## Computed mean nearest-neighbour distance and density of crystals of two elements

Here we list mean nearest-neighbour distance and density for 10 crystals of two elements. The calculations used SevenNet-l3i5 and were run in SevenNet. The mean atomic mass is given by the formula of each crystal. It is not a result of the calculations.

```
crystal          mean nearest-neighbour distance (Å)  density (g/cm³)  mean atomic mass (u)
Si11Sn (R3)                                   2.3828             2.76                 35.64
ScH2 (fluorite)                               2.0690             2.86                 15.66
GaP (R-3m)                                    2.3131             3.99                 50.35
SiGe5 (I-4m2)                                 2.4559             4.69                 65.21
AlNi (Cmcm)                                   2.4068             5.70                 42.84
Ag2O (Pn-3m)                                  2.0970             6.78                 77.25
In4Ni (Ccce)                                  2.6892             7.44                103.59
SiPb (I-4m2)                                  2.9768             7.64                117.64
Pt2Sn (I4/mmm)                                2.7416            14.20                169.62
NbIr (P4/mmm)                                 2.8214            14.60                142.56
```

In most cases, the mean atomic mass is higher where the mean nearest-neighbour distance is larger. This is a tendency, not a rule. Compare AlNi and Ag2O. AlNi has the larger mean nearest-neighbour distance, 2.4068 Å against 2.0970 Å. But its mean atomic mass is lower, 42.84 u against 77.25 u.